**Rhodium vacancies and their calculated outward shift of the neighbours, defect formation energy and maximum shift of a host atom**

Calculated values of the outward shift of the neighbours, defect formation energy and maximum shift of a host atom are reported for 6 rhodium vacancies. UPET was used throughout, with PET-OMAD-S as the method.

```
crystal     crystal structure                                                            defect  mean outward shift of neighbours (Å)  defect formation energy (eV)  max. shift of a host atom (Å)
LiAl2Rh               Heusler                                      Rh vacancy, cell of 31 atoms                                  0.03                         2.920                            0.0
HfRh3              Cu3Au type                                      Rh vacancy, cell of 31 atoms                                 -0.01                         1.194                            0.0
LiHf2InRh4               R-3m  Rh vacancy (next to 4 Hf, 1 In, 3 Li and 6 Rh), cell of 31 atoms                                 -0.01                         2.242                            0.1
Al5Rh                    Amm2                                      Rh vacancy, cell of 35 atoms                                 -0.02                         2.906                            0.1
Zr2Rh3Mo                 R-3m                                      Rh vacancy, cell of 23 atoms                                 -0.03                         2.678                            0.1
Zr2Rh                  I4/mcm                                      Rh vacancy, cell of 23 atoms                                 -0.04                         2.655                            0.1
```

Of all entries, the Rh vacancy in LiAl2Rh shows the highest defect formation energy (2.920 eV) and the Rh vacancy in HfRh3 the lowest (1.194 eV). Within this set, the outward shift of the neighbours and the defect formation energy appear to be unrelated.